The table below lists the volume per atom, band gap and formation energy of 10 crystals that contain oxygen, all of which I calculated with PBEsol in VASP 6.6.1.

| crystal | volume per atom (Å³) | band gap (eV) | formation energy (eV/atom) |
|---|---|---|---|
| Ba3Au2O6 (I4/mmm) | 16.781 | 0.000 | -1.501 |
| Li2TiTeO6 (R3) | 9.897 | 2.374 | -2.105 |
| Si2SnCO8 (Pm) | 10.741 | 0.000 | -1.659 |
| Ba2LaNbO6 (P4/mmm) | 16.394 | 0.000 | -2.883 |
| TaNbB2O8 (Pmma) | 8.842 | 2.920 | -2.774 |
| ScV2GaO8 (P-1) | 10.117 | 1.949 | -2.551 |
| GaCd2AgO4 (Aem2) | 14.816 | 0.000 | -1.092 |
| TaAlO4 (I4_1md) | 10.335 | 2.567 | -2.994 |
| FeSeO4 (Cmcm) | 10.749 | 0.000 | -0.925 |
| HfGa2Cu2SnO8 (Imm2) | 11.530 | 0.000 | -1.688 |

Where one crystal has a larger volume per atom than another, its band gap is usually smaller. The band gap of TaAlO4 is larger than that of Li2TiTeO6 (2.567 eV against 2.374 eV), even though TaAlO4 has the larger volume per atom (10.335 Å³ against 9.897 Å³). I find the largest volume per atom for Ba3Au2O6 and the smallest for TaNbB2O8, at 16.781 Å³ and 8.842 Å³ respectively.